This table gathers calculated values of the c-axis Drude plasma energy and mean nearest-neighbour distance for 7 crystals of space group P3m1 that contain germanium. All of them come from r2SCAN calculations run in the unnamed code.

| crystal | c-axis Drude plasma energy (eV) | mean nearest-neighbour distance (Å) |
|---|---|---|
| WMoGeC | 5.07 | 2.3032 |
| Ru2SiGe3 | 2.69 | 2.4284 |
| TaWGe | 5.06 | 2.6460 |
| WMoGe | 3.19 | 2.6882 |
| TaNbGe | 4.29 | 2.6187 |
| WGeC2 | 4.13 | 2.0040 |
| TiMoGe | 3.46 | 2.6084 |

The mean nearest-neighbour distance gives little indication of the c-axis Drude plasma energy here, since the two do not follow each other in any clear way. Of the crystals in the table, WMoGe has the largest mean nearest-neighbour distance, at 2.6882 Å, and WGeC2 the smallest mean nearest-neighbour distance, at 2.0040 Å.